## Transverse speed of sound, band gap and heat capacity at 300 K of crystals that contain sulfur

The data set contains 7 crystals that contain sulfur. For each, the transverse speed of sound, band gap and heat capacity at 300 K were calculated with PBEsol, using VASP. It should be kept in mind that PBEsol generally gives band gaps below the measured ones.

| crystal | structure | transverse speed of sound (km/s) | band gap (eV) | isobaric heat capacity at 300 K (J/(K·mol of atoms)) |
|---|---|---|---|---|
| TlNi2S2 | I4/mmm | 1.7 | 0.000 | 24.6 |
| AlInS2 | C2/c | 1.8 | 0.362 | 22.4 |
| CdPb2SeS2 | P-3m1 | 1.8 | 0.512 | 25.1 |
| Ba2SeS | P4/mmm | 2.3 | 1.911 | 24.7 |
| La4TeS3 | Pm-3m | 2.5 | 0.000 | 24.6 |
| MgZn2S3 | P3m1 | 2.8 | 2.258 | 22.4 |
| ZnBeS2 | R3m | 3.6 | 2.687 | 20.7 |

Across the table, the transverse speed of sound mostly rises with the band gap, though not in every case. CdPb2SeS2 and La4TeS3 run against the tendency: with a band gap of 0.512 eV against 0.000 eV, CdPb2SeS2 has the larger band gap, whereas its transverse speed of sound, 1.8 km/s against 2.5 km/s, is lower.